# A comparison of work function, density of states near the Fermi level and surface energy across films that contain tungsten

Listed below are the work function, density of states near the Fermi level and surface energy of 9 films that contain tungsten, each of them calculated at the PBE level with Quantum ESPRESSO.

```
crystal         crystal structure    film  work function (eV)  DOS within 0.2 eV of the Fermi level (states/eV per atom)  surface energy (J/m²)
WMo3(0001)                   R-3m   5.5 Å                 4.0                                                       1.11                    3.2
TaWO4(010)                   Cmmm   3.6 Å                 5.1                                                       0.47                    1.3
Ta2W2Mo(110)                 I4mm   9.1 Å                 4.7                                                       0.75                    2.9
W3Mo2Si10(010)               Fmmm   7.9 Å                 4.5                                                       0.56                    2.4
Ni2WMo2(100)                 C2/m  11.9 Å                 4.3                                                       0.90                    2.8
NbW2(100)                    Fmmm   6.4 Å                 4.1                                                       1.22                    3.5
WSiC2(11-20)                  R3m   9.3 Å                 4.6                                                       0.40                    1.9
TiWN2(10-10)                P-3m1   7.4 Å                 4.3                                                       0.54                    2.1
TaWN2(11-20)                P-6m2   8.7 Å                 4.5                                                       0.35                    2.0
```

Of all the crystals listed, NbW2(100) shows the highest surface energy (3.5 J/m²), while the lowest surface energy belongs to TaWO4(010) (1.3 J/m²). There is a general tendency for the density of states near the Fermi level to increase along with the surface energy: a higher surface energy usually goes together with a higher density of states near the Fermi level. TaWN2(11-20) runs against this tendency: its surface energy of 2.0 J/m² is higher than that of TaWO4(010) (1.3 J/m²), yet its density of states near the Fermi level, 0.35 states/eV per atom, is lower than the 0.47 states/eV per atom found for TaWO4(010). The mean surface energy is 2.8 J/m² among the 4 crystals that contain molybdenum and 2.2 J/m² among those that do not.